### Calculated ionisation energy and band gap of films that contain sulfur

For 21 films that contain sulfur, the table shows ionisation energy and band gap. These are results of HSE06 calculations run in VASP. Relaxation of the structures was done first, with PBEsol.

```
crystal	crystal structure	film	ionisation energy (eV)	band gap (eV)
Cd2TeS(11-20)	P3m1	4.3 Å	6.3	3.2
Zn3Hg2SeS4(010)	Imm2	7.9 Å	5.8	1.9
SnS(110)	rock salt	12.2 Å	4.7	1.1
AlAgS2(110)	I-42d	9.9 Å	6.8	3.1
Mg2SeS(010)	Pmmn	16.0 Å	5.6	2.9
Mg4TeSeS2(11-20)	P3m1	4.2 Å	6.8	4.0
PdSeS(100)	Pca2_1	11.5 Å	5.2	0.6
NaS(11-20)	P6_3/mmc	11.1 Å	4.7	2.4
Pb6SeS5(10-10)	P-3m1	7.3 Å	5.5	1.5
GeSn4Te2S3(010)	R3m	8.3 Å	4.8	1.2
BaS(110)	rock salt	20.2 Å	4.4	2.5
Cd2HgSeS2(11-20)	P3m1	4.2 Å	6.3	2.7
HgS(110)	zinc blende	10.4 Å	6.0	1.4
ZnS(110)	zinc blende	5.7 Å	6.7	3.4
VBS4(100)	I-4	5.0 Å	6.4	1.6
ZnAlPS(11-20)	–	13 Å, P at the surface	6.4	2.6
MgCdTeS(11-20)	R3m	8.6 Å	6.4	2.8
ScInSeS(11-20)	–	7 Å, Se at the surface	5.1	1.8
Sn2TeS(010)	Cm	8.5 Å	4.8	1.1
MgZnCd2S4(11-20)	P3m1	10.0 Å	6.7	3.2
Ga2Cu2Te3S(110)	–	8 Å, S at the surface	5.6	1.8
```

As a rule, though with exceptions, a crystal with a larger band gap here also has a higher ionisation energy. Not every pair follows the tendency. BaS(110) has a larger band gap than HgS(110) (2.5 eV and 1.4 eV), but its ionisation energy is lower (4.4 eV and 6.0 eV). Among the crystals, the 3 that contain tin average 4.8 eV in ionisation energy. The others average 5.9 eV.